# Table of onset of strong absorption, refractive index at 193 nm and refractive index at 589 nm for crystals of three elements

The onset of strong absorption, refractive index at 193 nm and refractive index at 589 nm of 11 crystals of three elements follow. They were calculated with VASP 6.6.1, using r2SCAN (shifted to the HSE06 gap).

| crystal | onset of absorption above 10 per μm (eV) | refractive index at 193 nm | refractive index at 589 nm |
|---|---|---|---|
| CaWO4 (I4_1/a) | 6.05 | 3.027 | 2.01 |
| Ge2PN3 (P2_1) | 2.79 | 2.468 | 3.18 |
| AgGaS2 (I-42d) | 3.58 | 2.459 | 2.58 |
| LaSeO (Cmce) | 2.90 | 2.417 | 2.76 |
| Mn3WO6 (R-3) | 2.72 | 2.402 | 2.54 |
| TiNiO3 (R-3) | 4.33 | 2.276 | 2.33 |
| Ba3PdO4 (I4/mmm) | 4.51 | 2.115 | 2.18 |
| MgGeP2 (I-42d) | 2.91 | 1.984 | 3.21 |
| AlAgO2 (R-3m) | 4.26 | 1.737 | 2.24 |
| Ca3SnO (Pm-3m) | 0.63 | 1.195 | 2.89 |
| In12FeOs3 (Amm2) | 1.46 | 1.163 | 4.53 |

The refractive index at 589 nm ranges from 2.01 for CaWO4 to 4.53 for In12FeOs3. As a rule, the onset of strong absorption is lower where the refractive index at 589 nm is higher. The rule is not strict.

Compare MgGeP2 and Mn3WO6. The refractive index at 589 nm of MgGeP2 is higher: 3.21 against 2.54. But its onset of strong absorption is higher: 2.91 eV against 2.72 eV. Of the crystals listed, 7 contain oxygen. Mean refractive index at 589 nm: 2.42. Mean for the remainder: 3.38.